Crystals of space group P2/m that contain sulfur: minimum direct gap, lattice parameter b and lattice parameter c

The table lists the minimum direct gap, lattice parameter b and lattice parameter c of 6 crystals of space group P2/m that contain sulfur, calculated with LDA in VASP.

| crystal | minimum direct gap (eV) | b (Å) | c (Å) |
|---|---|---|---|
| FeRuS4 | 1.019 | 3.44 | 5.452 |
| HfPtS4 | 0.792 | 3.56 | 5.779 |
| PtSnS4 | 0.899 | 3.61 | 6.225 |
| AlCdS2Cl | 1.562 | 3.42 | 7.662 |
| InCdS2Cl | 0.749 | 3.66 | 7.764 |
| ScCdS2Cl | 0.981 | 3.59 | 7.881 |

With some exceptions, the crystals with a larger minimum direct gap are those with a smaller lattice parameter b. Although the minimum direct gap of PtSnS4 (0.899 eV) is larger than that of HfPtS4 (0.792 eV), the lattice parameter b of PtSnS4 (3.61 Å) is larger than that of HfPtS4 (3.56 Å). The largest minimum direct gap in the table is found for AlCdS2Cl, with 1.562 eV. The smallest minimum direct gap is that of InCdS2Cl, with 0.749 eV.

It cannot be concluded from these calculations that all of the crystals can be made. Some have not been realized outside computation.